For this report, the work function, surface energy and mean nearest-neighbour distance of 10 films with (10-10) faces were calculated with PBEsol using the unnamed plane-wave code, and the results are collected in the following table.

```
crystal          crystal structure    film  work function (eV)  surface energy (J/m²)  mean nearest-neighbour distance (Å)
Zn2Al7(10-10)                P-31m  12.7 Å                 4.2                  1.076                                2.743
IrMo(10-10)                   R-3m   3.9 Å                 4.8                  3.062                                2.569
Cu3Ge(10-10)              P6_3/mmc  13.6 Å                 4.7                  1.213                                2.526
TiMoN2(10-10)                P-3m1   4.9 Å                 4.4                  2.128                                2.030
CrFe2(10-10)                 P-3m1  10.3 Å                 4.5                  3.330                                2.361
CaLi2(10-10)              P6_3/mmc  15.9 Å                 2.9                  0.551                                3.189
PtTeSe(10-10)                P-3m1  13.6 Å                 5.1                  0.728                                2.571
Nb2Al3Ni(10-10)           P6_3/mmc   4.4 Å                 4.2                  2.269                                2.491
Pd2Te3(10-10)                  R-3   8.1 Å                 4.7                  0.587                                2.614
Zr6GeBi2(10-10)              P-62m  19.8 Å                 3.8                  1.407                                2.830
```

In most cases, the crystals with a higher surface energy are the ones whose mean nearest-neighbour distance is smaller, so the two properties tend to change in opposite directions. One exception can be seen when comparing Zr6GeBi2(10-10) with PtTeSe(10-10). Although Zr6GeBi2(10-10) has the higher surface energy (1.407 J/m² against 0.728 J/m²), its mean nearest-neighbour distance of 2.830 Å is larger than that of PtTeSe(10-10), which is 2.571 Å. Another case that goes against the trend involves IrMo(10-10) and TiMoN2(10-10), where the surface energy of IrMo(10-10) (3.062 J/m²) is higher than that of TiMoN2(10-10) (2.128 J/m²), while the mean nearest-neighbour distance of IrMo(10-10), at 2.569 Å, is larger than that of TiMoN2(10-10), at 2.030 Å. The two ends of the range of surface energy are CrFe2(10-10), with the highest surface energy of 3.330 J/m², and CaLi2(10-10), with the lowest surface energy of 0.551 J/m².